### Calculated Poisson's ratio and maximum zone-centre phonon frequency without LO shift for crystals that contain indium

What follows is a table of 6 crystals that contain indium. The Poisson's ratio and maximum zone-centre phonon frequency without LO shift in it were calculated at the PBEsol level with the unnamed code.

| crystal | Poisson's ratio | max. phonon at Γ, no LO shift (cm⁻¹) |
|---|---|---|
| Sc3InO (Pm-3m) | 0.233 | 468 |
| InPd7 (Fm-3m) | 0.368 | 226 |
| In3AsP2 (Imm2) | 0.292 | 322 |
| Ga3InN4 (I4/mmm) | 0.244 | 601 |
| GaIn3Se4 (Cmmm) | 0.347 | 146 |
| GaIn2Bi3 (Imm2) | 0.318 | 170 |

As a rough rule, crystals with a higher maximum zone-centre phonon frequency without LO shift here tend to have a lower Poisson's ratio, though not in every case. For InPd7 and GaIn3Se4, the maximum zone-centre phonon frequency without LO shift is 226 cm⁻¹ and 146 cm⁻¹, and the Poisson's ratio is 0.368 and 0.347. Here the crystal with the higher maximum zone-centre phonon frequency without LO shift has the higher Poisson's ratio, against the tendency. Of all the entries, Sc3InO has the lowest Poisson's ratio (0.233), while InPd7 has the highest (0.368).